We start from a table of 12 crystals that contain tin. The columns give the Drude plasma energy and basal-plane product of resistivity and mean free path, which were obtained from PBEsol calculations run in VASP 6.6.1. Unlike the other columns, the mean atomic mass was not calculated with the method above but worked out from the formula.

```
crystal	structure	Drude plasma energy (eV)	mean atomic mass (u)	basal-plane product of resistivity and mean free path (×10⁻¹⁶ Ω m²)
Ag2AuSn	P-3m1	8.4	133	8.1
CuAg2Sn	I-4m2	6.6	99	11.1
In2Ag2SnSb	P-4m2	6.5	114	12.4
In2Cu2SnSb	P-4m2	6.6	100	12.9
In2Au2SnSb	P-4m2	6.0	144	13.3
In2Ni2SnSb	P-4m2	4.9	98	13.4
Pd3Sn	I4/mmm	6.2	109	13.6
CoAuSn4	P4/mmm	5.0	122	15.2
SrMg2InSn	I4mm	4.1	74	19.9
Ni3CuSn2	P6/mmm	4.6	80	25.3
InNi3Sn2	P6/mmm	4.5	88	26.5
CoSn	P6/mmm	4.3	89	65.4
```

The basal-plane product of resistivity and mean free path ranges from 8.1 ×10⁻¹⁶ Ω m² for Ag2AuSn up to 65.4 ×10⁻¹⁶ Ω m² for CoSn. Comparing the columns, crystals with a larger basal-plane product of resistivity and mean free path mostly have a lower Drude plasma energy.

Compare InNi3Sn2 and SrMg2InSn. InNi3Sn2 has the larger basal-plane product of resistivity and mean free path, 26.5 ×10⁻¹⁶ Ω m² against 19.9 ×10⁻¹⁶ Ω m². But its Drude plasma energy, 4.5 eV, is higher than the 4.1 eV of SrMg2InSn. The series In2Cu2SnSb 12.9 ×10⁻¹⁶ Ω m², In2Ag2SnSb 12.4 ×10⁻¹⁶ Ω m², In2Au2SnSb 13.3 ×10⁻¹⁶ Ω m² changes only one element, moving down a group, but the basal-plane product of resistivity and mean free path neither rises nor falls throughout.